### Computed values for point defects in crystals that contain antimony: change in volume per atom and distance to the site's neighbours

Here we have 9 point defects in crystals that contain antimony. For each one the table gives the change in volume per atom and distance to the site's neighbours. These are calculated values, from PBE+D3(BJ) runs in VASP.

```
crystal      crystal structure                                                              defect  change in volume (%)  mean distance to neighbours (Å)
Sb2Se3                    Pnma                                          Ti-doped, cell of 40 atoms                   0.0                             2.55
Sb2Te2S                    R3m                                                              25% As                  −5.7                             2.73
BiSbTe3                     Cm                                                            8.33% As                  −3.0                             2.78
BiSbSe3                    R3m                                          Ge-doped, cell of 35 atoms                  −1.1                             2.81
BiSbTe2                   P3m1                                          As-doped, cell of 36 atoms                  −0.8                             2.82
BiSb3Te4Se2                R3m                                                            11.1% Mg                  −1.4                             2.90
SbTe                     P-3m1                                                            4.17% As                  −0.6                             2.97
Sb2Te3                    R-3m                    16.7% Bi, +3% biaxial strain in the (0001) plane                  −1.6                             3.02
Sb2TeSe2                   R3m  Bi-doped, +3% biaxial strain in the (0001) plane, cell of 35 atoms                  −0.7                             3.05
```

In this table, knowing the distance to the site's neighbours of a crystal tells you little about its change in volume per atom. The two are not clearly linked. In this set, Bi-doped Sb2TeSe2 has the largest distance to the site's neighbours: 3.05 Å. Ti-doped Sb2Se3 lies at the other end, with 2.55 Å.